A table of band gaps for crystals that contain bismuth

For 15 crystals that contain bismuth, the table gives the band gaps. These are calculated values, obtained with HSE06@PBE in GPAW 26.7.0. Before these calculations, all structures had been relaxed with PBE+D3(BJ). The mean atomic mass is not a result of the calculations. It follows directly from the formula.

```
crystal            mean atomic mass (u)  band gap (eV)
BiCl3 (C2/m)                      78.83          4.021
BiSbI (Cm)                       152.55          0.290
Bi4Sb2Te9 (C2/m)                 148.52          0.379
BiSeS (C2/m)                     106.67          1.188
BiI3 (C2/m)                      147.42          2.917
Bi2SbAsS4I4 (Pm)                 104.21          1.950
Bi2S2O (P4/nmm)                   99.62          1.177
AuBiBr4 (Cmmm)                   120.93          1.374
Bi4Te3Se2S (Pm)                  140.87          0.913
BiAsS2I2 (Pmc2_1)                100.30          2.101
Bi2Se2S (R-3m)                   121.59          0.498
BiSBr (Pnma)                     106.98          2.569
BiSbTe3 (P2/m)                   142.71          0.458
Bi2BrClO2 (Imma)                  94.22          3.228
BiBr3 (C2/m)                     112.17          3.421
```

- In this table, BiCl3 has the largest band gap, at 4.021 eV, and BiSbI the smallest, at 0.290 eV.
- The band gap and the mean atomic mass tend to move in opposite directions, so a larger band gap usually comes with a lower mean atomic mass.
- The trend does not hold for BiI3 and Bi2S2O. With 2.917 eV against 1.177 eV, BiI3 has the larger band gap, and still its mean atomic mass, at 147.42 u, is higher than that of Bi2S2O, at 99.62 u.